For 16 crystals of space group Fm-3m that contain oxygen we list here the maximum zone-centre phonon frequency without LO shift, lattice parameter a and minimum optical phonon frequency, which were obtained from calculations with r2SCAN, carried out in the unnamed code.

```
crystal,"max. phonon at Γ, no LO shift (cm⁻¹)",a (Å),min. optical phonon at Γ (cm⁻¹)
Ba2NiMoO6,763.6,8.0507,125
Sr2TiGeO6,826.6,7.7046,80
Sr6SnO8,505.2,10.1350,74
Zr3PbO4F6,663.8,10.9464,56
Zn6WO8,592.3,8.6647,52
Sr2NbGaO6,851.1,7.8928,-95
Ba2LaSbO6,750.3,8.6677,-110
Sr2MgBiO6,718.8,8.1629,-127
Sr2ScRuO6,830.7,7.9873,-129
BaZr2PbO6,820.1,8.3651,-140
Ba2SnPbO6,712.6,8.4223,-165
Ba2SbPO6,694.7,8.0812,-169
SrSn2PbO6,821.3,8.1358,-169
ScPb2BiO6,763.8,8.2717,-177
YNbCd2O6,900.9,8.2499,-308
MgCd2TeO6,870.9,7.7568,-311
```

A tendency can be seen between the two properties, in that a higher maximum zone-centre phonon frequency without LO shift usually comes with a smaller lattice parameter a. A departure from this tendency is seen for BaZr2PbO6 and Ba2SbPO6. Of the two, BaZr2PbO6 has the higher maximum zone-centre phonon frequency without LO shift, 820.1 cm⁻¹ compared with 694.7 cm⁻¹, whereas its lattice parameter a, 8.3651 Å, is larger than the 8.0812 Å of Ba2SbPO6. Among these crystals the lattice parameter a is largest for Zr3PbO4F6, at 10.9464 Å, and smallest for Sr2TiGeO6, at 7.7046 Å.

The phonon frequencies are listed in the table below, with imaginary frequencies written as negative numbers by convention, so any negative entry marks a structure that is unstable in this form.